## Calculated distance to the site's neighbours and density of states near the Fermi level for point defects in crystals that contain cobalt

Let's look at 13 point defects in crystals that contain cobalt. We use the unnamed code with r2SCAN to calculate their distance to the site's neighbours and density of states near the Fermi level, and the table sums them up.

| crystal | crystal structure | defect | mean distance to neighbours (Å) | DOS within 0.4 eV of the Fermi level (states/eV per atom) |
|---|---|---|---|---|
| Co | hcp | Sn-doped, cell of 36 atoms | 2.5844 | 0.835 |
| Co2B | I4/mcm | 25% P | 2.1985 | 0.757 |
| HfCoNiSi2 | C2/m | Ge-doped, cell of 30 atoms | 2.3055 | 0.598 |
| ZrCoP2 | P4/nmm | 25% Hf | 2.8001 | 0.577 |
| CoNi2S4 | spinel | Bi-doped, cell of 28 atoms | 2.5669 | 0.570 |
| CoSn2 | I4/mcm | Rh-doped, cell of 24 atoms | 2.7711 | 0.472 |
| TiCo2NiSi5 | Imm2 | Zr-doped, cell of 36 atoms | 2.6552 | 0.361 |
| Al2CoRu | Heusler | Cu-doped, cell of 32 atoms | 2.5514 | 0.334 |
| Co3Ni2Si10 | C2/m | Mn-doped, cell of 30 atoms | 2.3096 | 0.316 |
| CoNi3Si4 | R3 | Ge-doped, cell of 32 atoms | 2.5799 | 0.292 |
| CoPtSi2 | Pmc2_1 | 12.5% In | 2.6490 | 0.263 |
| CoPtO2 | R-3m | 25% Ag | 2.1003 | 0.189 |
| CoNi2Si6 | Immm | Al-doped, cell of 36 atoms | 2.3814 | 0.150 |

The density of states near the Fermi level runs from 0.150 states/eV per atom for Al-doped CoNi2Si6 up to 0.835 states/eV per atom for Sn-doped Co. If we plot density of states near the Fermi level against distance to the site's neighbours for these crystals, we get no clear pattern. Compare Sn-doped Co and Ge-doped CoNi3Si4. Their distance to the site's neighbours is nearly equal (2.5844 Å and 2.5799 Å), while their density of states near the Fermi level is clearly apart (0.835 states/eV per atom and 0.292 states/eV per atom). The 6 crystals that contain silicon have a mean density of states near the Fermi level of 0.330 states/eV per atom, and the others have one of 0.533 states/eV per atom.